Using VASP 6.6.1 with r2SCAN, we calculated the band gap, formation energy and density of 7 crystals that contain tellurium. The table summarizes the values. The mean atomic mass column follows from the chemical formula and does not depend on the calculations.

```
crystal	structure	band gap (eV)	mean atomic mass (u)	formation energy (eV/atom)	density (g/cm³)
Mg5TeSe4	I-4m2	2.51	56.5	-1.38	3.4
Zn4Te2SeS	Pmm2	1.44	78.5	-0.69	5.3
ZnCd2Te2Se	I-4m2	1.07	104.1	-0.61	5.6
Zn2Cd3Te5	R3m	1.19	110.6	-0.54	5.6
Pb4TeSeS2	Fmm2	0.80	137.4	-0.58	7.6
AgBiTe2	P4/mmm	0.00	143.0	-0.07	7.9
Tl4PbTe3	I4/mcm	0.46	175.9	-0.41	8.7
```

At the upper end of the band gap values is Mg5TeSe4, with 2.51 eV. At the lower end is AgBiTe2, with 0.00 eV. The density and the band gap mostly move in opposite directions. A crystal with a higher density usually has a smaller band gap.

One exception: Tl4PbTe3 has a higher density than AgBiTe2 (8.7 g/cm³ against 7.9 g/cm³), while the band gap of Tl4PbTe3 is larger (0.46 eV against 0.00 eV). Of the crystals in the table, 4 contain selenium. Their mean band gap is 1.46 eV, while the remaining crystals average 0.55 eV.